**Density of states near the Fermi level and work function of films with (001) faces**

For each of 14 films with (001) faces, the table gives the density of states near the Fermi level and work function as calculated with LDA in Quantum ESPRESSO 7.5. All structures were relaxed with PBE before these calculations.

```
crystal,crystal structure,film,DOS within 0.2 eV of the Fermi level (states/eV per atom),work function (eV)
Zr2HfN3(001),I4/mmm,13.7 Å,0.33,2.527
ZrN(001),rock salt,11.5 Å,0.35,2.725
NaHg(001),Cmcm,10.7 Å,0.38,3.156
Li2Ni3H5(001),–,"9 Å, Li at the surface",0.31,3.163
HfC(001),rock salt,4.7 Å,0.13,3.480
ZrSi(001),Cmcm,13.2 Å,0.37,3.839
ZrC(001),rock salt,7.1 Å,0.19,4.158
Mo(001),bcc,9.5 Å,0.97,4.195
Fe(001),–,"10 Å, Fe at the surface",1.23,4.283
Te(001),Pm-3m,12.8 Å,0.57,5.015
TaWMoSi6(001),–,"10 Å, Ta at the surface",0.45,5.071
Cu2As(001),P4/nmm,5.9 Å,0.46,5.268
Au2Mo3(001),–,"8 Å, Au at the surface",0.95,5.440
Pt3Rh2(001),–,"10 Å, Rh at the surface",2.12,5.546
```

Values of work function range from 2.527 eV for Zr2HfN3(001) to 5.546 eV for Pt3Rh2(001). On the whole, the density of states near the Fermi level rises with the work function. For ZrC(001) and NaHg(001) the order is different: ZrC(001) has the larger work function (4.158 eV versus 3.156 eV), while its density of states near the Fermi level (0.19 states/eV per atom) is lower than that of NaHg(001) (0.38 states/eV per atom). The mean work function is 3.312 eV over the 4 crystals that contain zirconium and 4.462 eV over the remainder. Compare Au2Mo3(001) and Pt3Rh2(001): close in work function (5.440 eV, 5.546 eV), they are well apart in density of states near the Fermi level (0.95 states/eV per atom, 2.12 states/eV per atom).